## Crystals that contain niobium: calculated density and volume per atom

I calculated the density and volume per atom of 11 crystals that contain niobium with PET-OMAD-S+D3(BJ) in UPET and list the results in the table below. The column of mean atomic masses reflects only the composition given by each formula, not the calculations.

```json
[
  {"crystal": "TaNb3P4", "structure": "Cm", "mean atomic mass (u)": 73, "density (g/cm³)": 8.1, "volume per atom (Å³)": 15.01},
  {"crystal": "TaNb3P4", "structure": "C2", "mean atomic mass (u)": 73, "density (g/cm³)": 8.1, "volume per atom (Å³)": 15.01},
  {"crystal": "NaLiTaNbO6", "structure": "R3", "mean atomic mass (u)": 40, "density (g/cm³)": 6.0, "volume per atom (Å³)": 11.05},
  {"crystal": "Li2NbBiO6", "structure": "R3", "mean atomic mass (u)": 41, "density (g/cm³)": 6.1, "volume per atom (Å³)": 11.24},
  {"crystal": "NaNbO3", "structure": "P4/mbm", "mean atomic mass (u)": 33, "density (g/cm³)": 4.7, "volume per atom (Å³)": 11.62},
  {"crystal": "LaNbO4", "structure": "I4_1/a", "mean atomic mass (u)": 49, "density (g/cm³)": 5.9, "volume per atom (Å³)": 13.92},
  {"crystal": "NbSbO4", "structure": "Pnna", "mean atomic mass (u)": 46, "density (g/cm³)": 5.8, "volume per atom (Å³)": 13.24},
  {"crystal": "NaNbSe2", "structure": "P6_3/mmc", "mean atomic mass (u)": 68, "density (g/cm³)": 6.0, "volume per atom (Å³)": 18.97},
  {"crystal": "Ta3NbO10", "structure": "Pm", "mean atomic mass (u)": 57, "density (g/cm³)": 6.9, "volume per atom (Å³)": 13.65},
  {"crystal": "NaLaScNbO6", "structure": "C2/m", "mean atomic mass (u)": 40, "density (g/cm³)": 5.3, "volume per atom (Å³)": 12.44},
  {"crystal": "NbN", "structure": "I4_1md", "mean atomic mass (u)": 53, "density (g/cm³)": 8.5, "volume per atom (Å³)": 10.42}
]
```

- NaNbSe2 shows the largest volume per atom in the table, 18.97 Å³, while NbN shows the smallest, 10.42 Å³.
- A higher mean atomic mass mostly goes along with a larger volume per atom in this set.
- An exception: NbN has a higher mean atomic mass than NaLaScNbO6 (53 u against 40 u), yet its volume per atom of 10.42 Å³ is smaller than the 12.44 Å³ of NaLaScNbO6.
- The mean volume per atom is 12.45 Å³ for the 7 crystals that contain oxygen and 14.85 Å³ for those that do not.